**Density and volume per atom across a set of crystals of two elements**

For 8 crystals of two elements, the density and volume per atom were calculated with PW91 using GPAW, and the results are collected in the following table. The mean atomic mass given in the table is not a calculated result but follows directly from the chemical formula.

```
crystal            mean atomic mass (u)  density (g/cm³)  volume per atom (Å³)
CuO (CsCl type)                    39.8             7.21                  9.16
CuO (WC type)                      39.8             6.85                  9.64
GaAs (wurtzite)                    72.3             5.02                 23.93
GaSb (I-4m2)                       95.7             6.59                 24.12
CdS (wurtzite)                     72.2             4.63                 25.88
MoTe2 (P6_3/mmc)                  117.0             7.17                 27.12
SnSe2 (CdI2 type)                  92.2             5.39                 28.41
CdSe (wurtzite)                    95.7             5.38                 29.51
```

- Among all entries, the largest volume per atom is found for CdSe and the smallest volume per atom for CuO (CsCl type), with values of 29.51 Å³ and 9.16 Å³ respectively.
- Sorting the crystals by volume per atom reveals a general tendency for the mean atomic mass to be higher where the volume per atom is larger.
- Comparing SnSe2 with GaSb shows a departure from the tendency: SnSe2 has the larger volume per atom (28.41 Å³ versus 24.12 Å³) but the lower mean atomic mass (92.2 u versus 95.7 u).